This table contains 9 crystals that contain zirconium. Their minimum direct gaps were not taken from experiment but calculated with LDA in Quantum ESPRESSO 7.5. The geometries are those obtained from an earlier relaxation with PBEsol. No calculation is required for the mean atomic mass, which is fixed by the formula.

\begin{tabular}{lrrr}
\hline
crystal & structure & minimum direct gap (eV) & mean atomic mass (u) \\
\hline
Ca2ZrSnO6 & Pmm2 & 3.0 & 38.61 \\
ZrTiGe2O6 & R3m & 2.6 & 38.03 \\
SrZrO3 & P4/mbm & 3.4 & 45.37 \\
Sr2ZrSnO6 & Fm-3m & 4.1 & 48.12 \\
ZrTiO4 & P2\_1/m & 3.3 & 33.85 \\
ZrSi4GeN8 & Pm & 2.6 & 27.73 \\
Zr3HfO8 & I-42m & 4.1 & 48.35 \\
Zr2GeO6 & C222 & 4.5 & 39.01 \\
SrZrO3 & cubic perovskite & 3.5 & 45.37 \\
\hline
\end{tabular}

In general, a larger minimum direct gap goes with a higher mean atomic mass in this table, although the relation does not hold for every pair. One deviation is found for Zr2GeO6 and SrZrO3 (P4/mbm). The minimum direct gap is 4.5 eV for Zr2GeO6 and 3.4 eV for SrZrO3 (P4/mbm), while the mean atomic mass is 39.01 u and 45.37 u, so the mean atomic mass of Zr2GeO6 is lower despite its larger minimum direct gap.